Volume per atom and effective hole mass of crystals that contain tantalum

The table below gives the volume per atom and effective hole mass of 14 crystals that contain tantalum. All values were obtained from r2SCAN calculations carried out in VASP. Calculations of this kind do not show whether all of these crystals can be made, and some of them exist only on paper.

```
crystal     structure  volume per atom (Å³)  hole mass (mₑ)
TaVO5          P2_1/m                  12.9           2.424
KTaO3            Pnma                  15.2           1.740
TaNbO5           Pmm2                  13.9           1.992
Ta2O5            Pmm2                  12.5           1.812
YHf2TaO8          I-4                  11.5           1.881
YTaS4            C2/c                  21.7           0.433
Na2TaNbO6          C2                  13.4           2.476
TaNbS5           Pmm2                  29.0           1.586
TaNbIn2O8          P2                  12.1           2.003
BaLi2Ta2O7     I4/mmm                  12.0           1.446
TaTl3O4         I-43m                  20.2           1.481
TaNbSe5          Pmm2                  33.5           0.871
TaVO4           P-4m2                  10.0           2.817
Na3TaS4         I-43m                  22.8           0.865
```

Broadly speaking, the volume per atom and the effective hole mass move in opposite directions: where the former is larger, the latter is usually smaller. The comparison of TaNbO5 with BaLi2Ta2O7 runs counter to this trend. Although TaNbO5 has the larger volume per atom of the two (13.9 Å³ against 12.0 Å³), its effective hole mass is larger (1.992 mₑ against 1.446 mₑ). A further exception is Na2TaNbO6: its volume per atom of 13.4 Å³ is larger than that of YHf2TaO8 (11.5 Å³), yet its effective hole mass, 2.476 mₑ, is larger than the 1.881 mₑ found for YHf2TaO8. In the series TaNbO5 1.992 mₑ, TaNbS5 1.586 mₑ, TaNbSe5 0.871 mₑ, in which a single element is replaced by the next one down its group, the effective hole mass decreases at each step. The 10 crystals that contain oxygen have a mean effective hole mass of 2.007 mₑ, compared with 0.939 mₑ for the remainder. Of the crystals considered, TaVO4 has the largest effective hole mass, at 2.817 mₑ, whereas YTaS4, at 0.433 mₑ, has the smallest.